**Computed maximum zone-centre phonon frequency without LO shift and elastic constant C44 for a set of crystals that contain barium**

The following table reports calculated maximum zone-centre phonon frequency without LO shift and elastic constant C44 for 11 crystals that contain barium, obtained with MACE-MPA-0 in MACE 0.3.16. The mean atomic mass is determined by the composition and is therefore not an outcome of the calculations.

```
crystal                mean atomic mass (u)  max. phonon at Γ, no LO shift (cm⁻¹)  C44 (GPa)
BaSrHfSnO6 (P4_2/mmc)                 61.81                                 760.7         83
Ba3Zr2TaO9 (P4/mmm)                   61.29                                 630.6         72
Ba2FeSnO6 (P4/mmm)                    54.52                                 612.9         70
Ba2NbSnO6 (I4/m)                      58.23                                 410.0         67
BaAl2SnO6 (R3)                        40.60                                 677.5         45
BaZrS3 (P3m1)                         64.95                                 369.8         33
BaMgS2 (R-3m)                         56.44                                 258.4         29
BaCa3O (Pm-3m)                        54.71                                 197.3         25
BaZrPI (R3m)                          96.61                                 263.8         21
BaLi4Se2I2 (P4/mmm)                   64.09                                 374.0          7
BaIrGe (P4/nmm)                      134.06                                 186.8          6
```

The highest elastic constant C44 in the table belongs to BaSrHfSnO6 (83 GPa) and the lowest elastic constant C44 to BaIrGe (6 GPa). The elastic constant C44 and the maximum zone-centre phonon frequency without LO shift are positively correlated: where the elastic constant C44 is higher, the maximum zone-centre phonon frequency without LO shift is usually higher too. This trend is not without exceptions. BaMgS2 has a higher elastic constant C44 than BaLi4Se2I2 (29 GPa against 7 GPa), yet its maximum zone-centre phonon frequency without LO shift is lower (258.4 cm⁻¹ against 374.0 cm⁻¹). A mean elastic constant C44 of 60 GPa is found for the 6 crystals that contain oxygen, and one of 19 GPa for all others.